The change in volume per atom, maximum gap near the Fermi level and distance to the site's neighbours of point defects in crystals that contain indium

The table below gives the change in volume per atom, maximum gap near the Fermi level and distance to the site's neighbours of 8 point defects in crystals that contain indium. All values come from r2SCAN calculations carried out in the unnamed plane-wave code.

| crystal | crystal structure | defect | change in volume (%) | max. gap near the Fermi level (eV) | mean distance to neighbours (Å) |
|---|---|---|---|---|---|
| InAgSe2 | I-42d | P-doped, cell of 40 atoms | -0.86 | 0.359 | 2.46 |
| In2AsP | P-4m2 | S-doped, cell of 32 atoms | 0.55 | 0.445 | 2.65 |
| ScAlIn2O6 | P-6m2 | N-doped, cell of 30 atoms | 0.57 | 2.285 | 1.98 |
| MgAlInSe4 | I-4 | Si-doped, cell of 56 atoms | 0.83 | 2.220 | 2.29 |
| Ga3InN4 | P6_3mc | Ge-doped, cell of 32 atoms | 0.81 | 1.334 | 1.91 |
| Al3InO6 | R3 | Hg-doped, cell of 40 atoms | 2.79 | 3.126 | 2.24 |
| InAlN2 | Cm | P-doped, cell of 32 atoms | 3.86 | 0.511 | 2.32 |
| InS | Pnnm | Pb-doped, cell of 32 atoms | -0.68 | 0.693 | 2.79 |

A larger distance to the site's neighbours tends to go with a smaller maximum gap near the Fermi level in this table. Hg-doped Al3InO6 and Ge-doped Ga3InN4 depart from the trend. With a distance to the site's neighbours of 2.24 Å, Hg-doped Al3InO6 exceeds Ge-doped Ga3InN4 (1.91 Å), yet the maximum gap near the Fermi level of Hg-doped Al3InO6, 3.126 eV, is larger than that of Ge-doped Ga3InN4, 1.334 eV.

Si-doped MgAlInSe4 and P-doped InAlN2 have nearly the same distance to the site's neighbours, 2.29 Å and 2.32 Å, yet their maximum gap near the Fermi level differs clearly: 2.220 eV against 0.511 eV. The 4 crystals that contain aluminium have a mean maximum gap near the Fermi level of 2.035 eV, the others one of 0.708 eV. The maximum gap near the Fermi level spans a range from 0.359 eV for P-doped InAgSe2 to 3.126 eV for Hg-doped Al3InO6.